The table that follows reports the effective hole mass and minimum direct gap of 8 crystals that contain magnesium, each calculated with r2SCAN in Quantum ESPRESSO 7.5. The calculations start from structures that had already been relaxed with PBEsol.

| crystal | hole mass (mₑ) | minimum direct gap (eV) |
|---|---|---|
| MgCdHgS3 (P3m1) | 0.31 | 1.02 |
| BaMg2P2 (P-3m1) | 0.37 | 2.13 |
| Mg3P2 (P-3m1) | 0.33 | 2.42 |
| MgHg3S4 (Pm) | 0.20 | 0.50 |
| MgAl2C2 (P-3m1) | 0.60 | 3.35 |
| MgS (rock salt) | 0.52 | 4.67 |
| MgMoN2 (P6_3/mmc) | 0.41 | 1.82 |
| CsMgF3 (cubic perovskite) | 1.30 | 8.03 |

- The largest effective hole mass in the table belongs to CsMgF3 (1.30 mₑ), and the smallest belongs to MgHg3S4 (0.20 mₑ).
- There is a broad tendency for the effective hole mass to be larger in crystals whose minimum direct gap is larger.
- The trend does not hold for Mg3P2 and MgMoN2. Although the minimum direct gap of Mg3P2, 2.42 eV, is larger than that of MgMoN2, 1.82 eV, its effective hole mass is smaller, at 0.33 mₑ against 0.41 mₑ.